Computed ionisation energy and electron affinity of selected films that contain phosphorus

The ionisation energy and electron affinity of 12 films that contain phosphorus were obtained from PBE calculations performed with Quantum ESPRESSO 7.5 and are collected in the table. All structures had been relaxed previously, using PBEsol.

<table>
<tr><th>crystal</th><th>crystal structure</th><th>film</th><th>ionisation energy (eV)</th><th>electron affinity (eV)</th></tr>
<tr><td>TlSbPBr(11-20)</td><td>R3m</td><td>7.9 Å</td><td>4.2</td><td>3.07</td></tr>
<tr><td>In2AsP(11-20)</td><td>P3m1</td><td>8.4 Å</td><td>5.2</td><td>3.91</td></tr>
<tr><td>AgBiPI(11-20)</td><td>R3m</td><td>8.1 Å</td><td>4.9</td><td>4.14</td></tr>
<tr><td>GaP(110)</td><td>zinc blende</td><td>7.7 Å</td><td>5.4</td><td>4.15</td></tr>
<tr><td>AlGa2P3(100)</td><td>I-4m2</td><td>7.7 Å</td><td>5.5</td><td>4.23</td></tr>
<tr><td>Al3Ga2AsP4(010)</td><td>Cm</td><td>7.8 Å</td><td>5.5</td><td>4.28</td></tr>
<tr><td>GaAlP2(11-20)</td><td>–</td><td>8 Å, P at the surface</td><td>5.6</td><td>4.28</td></tr>
<tr><td>AlP(110)</td><td>zinc blende</td><td>7.7 Å</td><td>5.8</td><td>4.37</td></tr>
<tr><td>Al2InP3(010)</td><td>Imm2</td><td>11.9 Å</td><td>5.5</td><td>4.42</td></tr>
<tr><td>BP(10-10)</td><td>wurtzite</td><td>8.3 Å</td><td>5.1</td><td>4.44</td></tr>
<tr><td>AlGaPN(11-20)</td><td>–</td><td>8 Å, N at the surface</td><td>4.9</td><td>4.71</td></tr>
<tr><td>Nb2AsP(010)</td><td>Imm2</td><td>3.4 Å</td><td>4.9</td><td>4.79</td></tr>
</table>

The largest electron affinity in the table is found for Nb2AsP(010) (4.79 eV), and the smallest for TlSbPBr(11-20) (3.07 eV). No clear relation between the electron affinity and the ionisation energy is apparent in this table.